## Crystals that contain sulfur: Young's modulus and mean nearest-neighbour distance

Using VASP at the rev-vdW-DF2 level, we have calculated the Young's modulus and mean nearest-neighbour distance of 7 crystals that contain sulfur, and the table below sets them side by side.

```
crystal          Young's modulus (GPa)  mean nearest-neighbour distance (Å)
WSeS (Cm)                        90.54                               2.4558
TiTaS4 (P-3m1)                   83.42                               2.4469
ReSeS (P-3m1)                    62.33                               2.4445
WMo3S8 (P-6m2)                  100.41                               2.4110
AlGePS (P3m1)                    57.01                               2.3420
GeS2 (P4_2/nmc)                  46.25                               2.2576
Si4TeS7 (P1)                     17.88                               2.1793
```

In the table, WSeS has the largest mean nearest-neighbour distance and Si4TeS7 the smallest, with values of 2.4558 Å and 2.1793 Å respectively. On the whole, crystals with a higher Young's modulus also tend to have a larger mean nearest-neighbour distance, although the trend is not without exceptions. The tendency does not hold for WMo3S8 and TiTaS4. With a higher Young's modulus (100.41 GPa against 83.42 GPa), WMo3S8 still has a smaller mean nearest-neighbour distance (2.4110 Å against 2.4469 Å).